All of the numbers in the following table come from calculations with PET-OMAD-S, run in UPET. They give the bulk modulus and shear modulus of 8 crystals of space group Cm.

\begin{tabular}{lrr}
\hline
crystal & bulk modulus (GPa) & shear modulus (GPa) \\
\hline
Ga5AsP4 & 75.03 & 44.06 \\
Al2GaAs2P & 70.95 & 37.77 \\
Y3Al2GaIn2N8 & 152.13 & 81.56 \\
Cd6TeSe3S2 & 52.20 & 14.85 \\
TiTaNb2Al8 & 124.37 & 69.61 \\
Sc2Al3InN6 & 195.60 & 131.21 \\
Al2In6AsN7 & 122.31 & 44.31 \\
Sc2AlGaIn2N6 & 151.77 & 60.42 \\
\hline
\end{tabular}

As a rule of thumb for this table, a higher shear modulus mostly comes with a higher bulk modulus, even if not every pair of crystals follows it. Not every pair follows the trend, however. TiTaNb2Al8 has a higher shear modulus than Sc2AlGaIn2N6, with 69.61 GPa compared with 60.42 GPa, but its bulk modulus of 124.37 GPa is lower than the 151.77 GPa of Sc2AlGaIn2N6.

Keep in mind that this kind of calculation does not show whether all of these crystals can be made. Some of them are known only from theory.